**Maximum zone-centre phonon frequency without LO shift, bulk modulus and Poisson's ratio for a set of crystals of space group C2/m**

Calculations with PET-OMAD-S in UPET gave the maximum zone-centre phonon frequency without LO shift, bulk modulus and Poisson's ratio of 8 crystals of space group C2/m, which are listed in the table. Unlike the other columns, the mean atomic mass came directly from the formula of each crystal.

| crystal | max. phonon at Γ, no LO shift (cm⁻¹) | bulk modulus (GPa) | mean atomic mass (u) | Poisson's ratio |
|---|---|---|---|---|
| Ge7C | 554.2 | 77.70 | 65.05 | 0.248 |
| Zr5CN4 | 595.9 | 233.23 | 52.42 | 0.252 |
| TiTa2VC4 | 709.6 | 282.12 | 63.59 | 0.254 |
| YScIn2N4 | 574.7 | 173.02 | 52.44 | 0.278 |
| Li4AlAgSn2 | 376.9 | 34.61 | 50.00 | 0.285 |
| ZrNb7N8 | 608.3 | 290.28 | 53.35 | 0.294 |
| In2Si2O7 | 1125.5 | 157.76 | 36.16 | 0.328 |
| Zr4ZnPt | 221.2 | 114.47 | 104.23 | 0.354 |

In most pairs of crystals, the one with the higher bulk modulus also had the higher maximum zone-centre phonon frequency without LO shift. An example that did not follow was Zr5CN4 against In2Si2O7. The bulk modulus was 233.23 GPa for Zr5CN4 and 157.76 GPa for In2Si2O7, yet the maximum zone-centre phonon frequency without LO shift of Zr5CN4 (595.9 cm⁻¹) was lower than that of In2Si2O7 (1125.5 cm⁻¹).